### Results for crystals that contain tungsten: mean nearest-neighbour distance and density

For 11 crystals that contain tungsten, the mean nearest-neighbour distance and density come from calculations with PBEsol in VASP 6.6.1. The table collects them. The mean atomic mass column is not computed. It is fixed by the chemical formula.

| crystal | mean atomic mass (u) | mean nearest-neighbour distance (Å) | density (g/cm³) |
|---|---|---|---|
| WSiGe2 (P-4m2) | 89.30 | 2.4150 | 6.770 |
| TaW2Mo3N6 (P3m1) | 76.71 | 1.9696 | 10.813 |
| NbW (Cmm2) | 138.37 | 2.7459 | 13.963 |
| NbW2MoC4 (Pmm2) | 75.57 | 2.1799 | 11.933 |
| V2WMo2C5 (R-3m) | 53.77 | 2.1128 | 9.253 |
| Ta2NbW3C6 (Cm) | 89.87 | 2.2011 | 13.815 |
| TaAl2WN4 (P3m1) | 59.35 | 1.9102 | 8.649 |
| TiWN2 (P4/mmm) | 64.93 | 2.1273 | 11.169 |
| TiWN (Pmn2_1) | 81.90 | 2.0591 | 11.483 |
| Ta2WMo3 (P4/mmm) | 138.93 | 2.7441 | 14.342 |
| LiW2O4 (spinel) | 62.66 | 1.8690 | 10.190 |

The mean atomic mass and the mean nearest-neighbour distance tend to rise together. A higher mean atomic mass usually comes with a larger mean nearest-neighbour distance. TaW2Mo3N6 and V2WMo2C5 go against this. TaW2Mo3N6 has a higher mean atomic mass (76.71 u against 53.77 u), yet its mean nearest-neighbour distance is smaller (1.9696 Å against 2.1128 Å). Likewise, TiWN and NbW2MoC4 run against the tendency. For TiWN, the mean atomic mass is 81.90 u and the mean nearest-neighbour distance is 2.0591 Å. For NbW2MoC4, the values are 75.57 u and 2.1799 Å. So TiWN has the higher mean atomic mass but the smaller mean nearest-neighbour distance. The largest mean nearest-neighbour distance belongs to NbW, at 2.7459 Å. The smallest belongs to LiW2O4, at 1.8690 Å.